The table below lists volume per atom and density for 9 crystals of space group P4/mmm, calculated with SevenNet-0 in SevenNet 0.13.0. Mean atomic mass is taken from the formula and is not an output of the calculations.

\begin{tabular}{lrrr}
\hline
crystal & volume per atom (Å³) & density (g/cm³) & mean atomic mass (u) \\
\hline
InCu & 17.694 & 8.370 & 89.18 \\
TlPt5Si & 16.718 & 17.139 & 172.55 \\
Ba2ZrPbO6 & 15.898 & 6.988 & 66.91 \\
ReWO6 & 14.015 & 6.902 & 58.26 \\
CuMo & 13.826 & 9.578 & 79.75 \\
Ca2GaAuO4 & 13.597 & 6.272 & 51.36 \\
CoPd & 13.417 & 10.233 & 82.68 \\
CrGa2Fe & 12.790 & 8.026 & 61.82 \\
Na2TaNbO6 & 12.757 & 5.413 & 41.58 \\
\hline
\end{tabular}

Volume per atom and mean atomic mass tend to rise together: where volume per atom is larger, mean atomic mass is usually higher. ReWO6 and CoPd do not fit this pattern. Volume per atom is larger for ReWO6 (14.015 Å³ against 13.417 Å³), while its mean atomic mass is lower (58.26 u against 82.68 u).